### Hydrogen interstitials: calculated defect formation energy and density of states near the Fermi level

For 9 hydrogen interstitials, the defect formation energy and density of states near the Fermi level listed in the table are results of calculations carried out with VASP at the r2SCAN level.

| crystal | crystal structure | defect | defect formation energy (eV) | DOS within 0.4 eV of the Fermi level (states/eV per atom) |
|---|---|---|---|---|
| NbAlCo2 | Heusler | H interstitial, cell of 33 atoms | 0.390 | 0.2 |
| ZrTa2C3 | P-3m1 | H interstitial, cell of 37 atoms | 1.108 | 0.3 |
| Zr2SiC | Pmc2_1 | H interstitial, cell of 33 atoms | 0.192 | 0.3 |
| HfTi7Si8 | Pm | H interstitial, cell of 33 atoms | 0.214 | 0.4 |
| Mg3ZnIn2 | P-62m | H interstitial, cell of 37 atoms | 0.289 | 0.4 |
| TaWN2 | Pmm2 | H interstitial, cell of 25 atoms | 1.597 | 0.4 |
| W2C | P-31m | H interstitial, cell of 28 atoms | 0.609 | 0.5 |
| Ir | fcc | H interstitial, cell of 37 atoms | 1.057 | 0.9 |
| Nb | bcc | H interstitial, cell of 33 atoms | -0.513 | 1.3 |

At one end of the range of densities of states near the Fermi level stands the H interstitial in Nb with 1.3 states/eV per atom, at the other the H interstitial in NbAlCo2 with 0.2 states/eV per atom. Across the table, the defect formation energy and the density of states near the Fermi level appear largely unrelated.